This entry lists 10 crystals that contain silver together with their mean nearest-neighbour distance, density and formation energy, which I obtained from PBEsol calculations in Quantum ESPRESSO. The mean atomic mass is not a result of the calculations. It follows directly from the formula.

| crystal | structure | mean nearest-neighbour distance (Å) | density (g/cm³) | formation energy (eV/atom) | mean atomic mass (u) |
|---|---|---|---|---|---|
| Li2Ag | P6/mmm | 2.6251 | 4.310 | −0.1545 | 40.6 |
| Al6CoCu2Ag | P3m1 | 2.4190 | 5.114 | −0.2551 | 45.6 |
| CdAgO2 | R-3m | 2.3161 | 8.309 | −0.4636 | 63.1 |
| CuAgS | Cmcm | 2.2974 | 6.412 | −0.1022 | 67.8 |
| InAgPt3O8 | R3m | 2.0475 | 9.435 | −0.6992 | 72.0 |
| Hf2AgN3 | R-3m | 2.1202 | 10.431 | −1.3169 | 84.5 |
| LiAgSb2 | P4/nmm | 2.9349 | 6.953 | −0.1601 | 89.6 |
| TaAlCuAg | F-43m | 2.7042 | 10.345 | 0.1909 | 94.8 |
| Ag2I3 | R-3c | 2.9112 | 6.522 | −0.3007 | 119.3 |
| Ag2AuSn | Pmm2 | 2.8691 | 11.805 | 0.0380 | 132.9 |

I see the mean atomic mass and the density rising together in most cases: a crystal with a higher mean atomic mass usually has a higher density. Ag2I3 does not fit this: its mean atomic mass is higher than that of InAgPt3O8 (119.3 u against 72.0 u), yet its density is lower (6.522 g/cm³ against 9.435 g/cm³). Ag2I3 is less dense than InAgPt3O8 despite its heavier atoms, because each atom occupies more volume (30.373 Å³ against 12.671 Å³). Of all entries, Ag2AuSn comes out with the highest density (11.805 g/cm³), while Li2Ag has the lowest (4.310 g/cm³).